### Density of states near the Fermi level and defect formation energy calculated for boron interstitials

The table below lists the density of states near the Fermi level and defect formation energy of 14 boron interstitials. All values were calculated with PBE in GPAW.

```
crystal     crystal structure                            defect  DOS within 0.4 eV of the Fermi level (states/eV per atom)  defect formation energy (eV)
KIr4O8                   I4/m  B interstitial, cell of 27 atoms                                                       0.46                         0.016
ZnAg                CsCl type  B interstitial, cell of 33 atoms                                                       0.26                         2.515
Na2Au2GePb                 Cm  B interstitial, cell of 25 atoms                                                       0.27                         2.035
Ge                      Pm-3m  B interstitial, cell of 33 atoms                                                       0.46                         1.873
ZrNb3C4                  R-3m  B interstitial, cell of 33 atoms                                                       0.32                         3.141
ZrAl3                  I4/mmm  B interstitial, cell of 33 atoms                                                       0.32                         1.536
AgSnSe2                  R-3m  B interstitial, cell of 29 atoms                                                       0.26                         1.885
Hf3Ge2                 P4/mbm  B interstitial, cell of 31 atoms                                                       0.56                        -0.069
MgAl2                    Cmmm  B interstitial, cell of 37 atoms                                                       0.39                         0.954
In                       R-3m  B interstitial, cell of 28 atoms                                                       0.46                         2.016
Ti8C5                    R-3m  B interstitial, cell of 27 atoms                                                       0.48                        -0.350
IrO2                 P4_2/mnm  B interstitial, cell of 25 atoms                                                       0.42                         0.229
TaP2                   I4/mmm  B interstitial, cell of 28 atoms                                                       0.38                         2.834
AuSn                NiAs type  B interstitial, cell of 33 atoms                                                       0.38                         2.689
```

The density of states near the Fermi level and the defect formation energy mostly move in opposite directions. A crystal with a higher density of states near the Fermi level usually has a lower defect formation energy. Comparing the B interstitial in TaP2 with the B interstitial in AgSnSe2 shows an exception. The density of states near the Fermi level of the B interstitial in TaP2 is higher (0.38 states/eV per atom against 0.26 states/eV per atom), while its defect formation energy is higher (2.834 eV against 1.885 eV). The highest defect formation energy in the table belongs to the B interstitial in ZrNb3C4 (3.141 eV), and the lowest belongs to the B interstitial in Ti8C5 (-0.350 eV). The energies listed assume neutral defects and atoms exchanged with the pure elements.